A survey of distance to the site's neighbours and change in volume per atom in rhenium-doped crystals that contain silicon

Calculations with r2SCAN in VASP supplied the distance to the site's neighbours and change in volume per atom for the 8 rhenium-doped crystals that contain silicon listed here.

| crystal | crystal structure | defect | mean distance to neighbours (Å) | change in volume (%) |
|---|---|---|---|---|
| MoSi2 | P6_222 | Re-doped, cell of 27 atoms | 2.61 | -0.23 |
| WMo2Si6 | C222 | Re-doped, cell of 36 atoms | 2.62 | -0.15 |
| W2MoSi6 | C222 | Re-doped, cell of 36 atoms | 2.62 | -0.10 |
| WMoSi3Ge | P4mm | Re-doped, cell of 24 atoms | 2.63 | -0.36 |
| CrSi2 | P6_222 | Re-doped, cell of 27 atoms | 2.55 | 1.69 |
| Si | diamond | Re-doped, cell of 32 atoms | 2.37 | 0.29 |
| CoSi2 | fluorite | Re-doped, cell of 24 atoms | 2.30 | 1.50 |
| PtSi | Pnma | Re-doped, cell of 32 atoms | 2.65 | -0.39 |

Broadly speaking, distance to the site's neighbours and change in volume per atom move in opposite directions in this table. The trend fails for Re-doped W2MoSi6 against Re-doped MoSi2: Re-doped W2MoSi6 leads in distance to the site's neighbours (2.62 Å against 2.61 Å), but its change in volume per atom is larger (-0.10 % against -0.23 %). The 4 crystals that contain molybdenum have a mean change in volume per atom of -0.21 %, the others one of 0.77 %.